Below are 13 crystals of space group R3m that contain carbon with their lattice parameter a and density. The values come from rev-vdW-DF2 calculations run in VASP. The mean atomic mass comes from the formula alone, not from the calculations.

| crystal | a (Å) | mean atomic mass (u) | density (g/cm³) |
|---|---|---|---|
| Si3PbC6 | 2.805 | 36 | 5.4 |
| ZrBeTeC | 3.378 | 60 | 6.0 |
| TiGeSnC | 3.222 | 63 | 5.4 |
| ZrSi4Ge3C2 | 3.256 | 45 | 4.5 |
| TaSi6Ge2C5 | 3.125 | 40 | 4.9 |
| Si6GeC7 | 2.843 | 23 | 3.5 |
| HfSnPbC | 3.480 | 129 | 9.2 |
| Si3GeC6 | 2.816 | 23 | 3.7 |
| Si3SnC6 | 2.774 | 28 | 4.2 |
| TiPbSeC | 3.798 | 87 | 5.8 |
| VInGeC | 2.977 | 63 | 6.6 |
| TaSi4Ge3C2 | 3.059 | 54 | 5.5 |
| NbC | 3.200 | 52 | 6.7 |

At one end of the lattice parameter a column stands TiPbSeC with 3.798 Å. At the other end stands Si3SnC6 with 2.774 Å. Crystals with a larger lattice parameter a tend to have a higher mean atomic mass as well.

Not every crystal fits. ZrSi4Ge3C2 has the larger lattice parameter a (3.256 Å, against 2.977 Å for VInGeC) but the lower mean atomic mass (45 u, against 63 u). In the series Si3GeC6 2.816 Å, Si3SnC6 2.774 Å, Si3PbC6 2.805 Å, one element moves down its group, but the lattice parameter a neither rises nor falls all the way. Taken as a group, the 7 crystals that contain silicon have a mean lattice parameter a of 2.954 Å. The remaining crystals have a mean of 3.343 Å.